This entry covers 10 crystals of two elements. Their Fermi velocity and density of states near the Fermi level come from PBE+SOC calculations run in VASP 6.6.1. Before these calculations, all structures had been relaxed with PBE.

<table>
<tr><th>crystal</th><th>mean Fermi velocity (×10⁵ m/s)</th><th>DOS within 0.2 eV of the Fermi level (states/eV per atom)</th></tr>
<tr><td>AgAu (R-3m)</td><td>12.7</td><td>0.29</td></tr>
<tr><td>SiSn (I-4m2)</td><td>12.2</td><td>0.42</td></tr>
<tr><td>SiPb (I-4m2)</td><td>11.1</td><td>0.49</td></tr>
<tr><td>NbC (rock salt)</td><td>7.9</td><td>0.37</td></tr>
<tr><td>TaGe2 (I4/mmm)</td><td>7.6</td><td>0.28</td></tr>
<tr><td>NbW2 (Fmmm)</td><td>7.5</td><td>0.45</td></tr>
<tr><td>ZrC (rock salt)</td><td>5.4</td><td>0.15</td></tr>
<tr><td>AgW2 (Fmmm)</td><td>4.7</td><td>0.68</td></tr>
<tr><td>WGe2 (I4/mmm)</td><td>4.5</td><td>0.30</td></tr>
<tr><td>MoGe2 (I4/mmm)</td><td>3.9</td><td>0.25</td></tr>
</table>

The density of states near the Fermi level and the Fermi velocity vary largely independently of each other across the table.